Below are the minimum direct gaps of 11 crystals that contain gallium. We calculated them with r2SCAN, using GPAW 26.7.0. Structural relaxation was done first, with PBE, not with the method used for the values here. The mean atomic mass is not a calculated result. It follows directly from the formula.

| crystal | structure | mean atomic mass (u) | minimum direct gap (eV) |
|---|---|---|---|
| Ga3AlN4 | P3m1 | 36.52 | 2.726 |
| GaAlN2 | Cm | 31.18 | 3.381 |
| AlGa7As5P3 | Cm | 61.41 | 1.257 |
| GaAlAs2 | P-4m2 | 61.64 | 1.349 |
| AlGa3As2P2 | Amm2 | 55.99 | 1.520 |
| YAlGa4N6 | Cm | 39.90 | 2.636 |
| Sc2GaInS6 | P-3m1 | 46.68 | 0.711 |
| GaBP2 | R3m | 35.62 | 1.437 |
| Ga2Cu2Se3S | C2 | 66.94 | 0.475 |
| GaCuTeS | I2_12_12_1 | 73.23 | 0.535 |
| ScAlGa2N4 | P3m1 | 33.43 | 2.895 |

On the whole, a crystal with a larger minimum direct gap has a lower mean atomic mass. This is a tendency, not a law. GaAlAs2 and Sc2GaInS6 break the pattern. With 1.349 eV against 0.711 eV, GaAlAs2 has the larger minimum direct gap. Its mean atomic mass of 61.64 u is higher than the 46.68 u of Sc2GaInS6.

GaAlN2 has the largest minimum direct gap in the table, at 3.381 eV. Ga2Cu2Se3S has the smallest minimum direct gap, at 0.475 eV. Take the averages. The 4 crystals that contain nitrogen come to 2.909 eV in minimum direct gap, and the rest to 1.041 eV. These results say nothing about whether each crystal can actually be made. Some of them exist only on paper.